Using Quantum ESPRESSO with revPBE, we computed the Fermi velocity, degree of spin polarisation near the Fermi level and maximum atomic spin moment for a set of 10 crystals of three elements, listed in the table that follows. We took structures that had already been relaxed with PBE. Unlike the other columns, the mean atomic mass is taken straight from the formula.

\begin{tabular}{lrrrr}
\hline
crystal & mean Fermi velocity (×10⁵ m/s) & mean atomic mass (u) & degree of spin polarisation (\%) & max. spin moment of an atom (μB) \\
\hline
Co2NiIr (Pmm2) & 2.74 & 92.2 & 35.7 & 1.94 \\
FePbO2 (P4/mmm) & 3.04 & 73.8 & 73.3 & 2.75 \\
VCo2Sn (Heusler) & 1.59 & 71.9 & 83.8 & 1.10 \\
VFe2Sn (Heusler) & 1.50 & 70.3 & 58.3 & 0.78 \\
Co2NiRh (Pmm2) & 2.83 & 69.9 & 46.2 & 1.94 \\
Co2NiRu (Pmm2) & 2.36 & 69.4 & 9.3 & 1.83 \\
AlCoNi (half-Heusler) & 1.79 & 48.2 & 67.1 & 0.90 \\
ZrCrN2 (P-6m2) & 4.11 & 42.8 & 20.1 & 2.49 \\
NbCrC2 (R-3m) & 3.75 & 42.2 & 30.0 & 1.65 \\
CaFeO2 (P4/mmm) & 3.52 & 32.0 & 64.2 & 2.67 \\
\hline
\end{tabular}

Among these crystals, FePbO2 has the largest maximum atomic spin moment, at 2.75 μB, while VFe2Sn has the smallest maximum atomic spin moment, at 0.78 μB. The Fermi velocity and the maximum atomic spin moment follow each other fairly well. A higher Fermi velocity usually means a larger maximum atomic spin moment. Not every crystal fits, though. NbCrC2 has a Fermi velocity of 3.75 ×10⁵ m/s against 2.74 ×10⁵ m/s for Co2NiIr, but its maximum atomic spin moment, at 1.65 μB, is smaller than the 1.94 μB of Co2NiIr.